Calculations with PBEsol in VASP 6.6.1 provided the density of states near the Fermi level and lattice parameter a for the 11 crystals of space group Pn-3m in the following table.

```
crystal,DOS within 0.2 eV of the Fermi level (states/eV per atom),a (Å)
Cd3P2,0.115,6.15
Zn3P2,0.130,5.62
Zn3As2,0.191,5.84
Hg2O,0.213,5.15
Zn3Bi2,0.289,6.46
Sn3As2,0.338,6.69
Hg3P2,0.384,6.24
Hg3Sb2,0.444,6.76
Hg3As2,0.467,6.43
In2O,0.509,5.03
Cu3Sb2,0.584,5.90
```

Among these crystals, the highest density of states near the Fermi level belongs to Cu3Sb2, at 0.584 states/eV per atom, and the lowest to Cd3P2, at 0.115 states/eV per atom. No clear connection between lattice parameter a and density of states near the Fermi level appears in these data. Although the lattice parameter a of Zn3As2 (5.84 Å) is close to that of Cu3Sb2 (5.90 Å), their density of states near the Fermi level differs clearly, at 0.191 states/eV per atom and 0.584 states/eV per atom.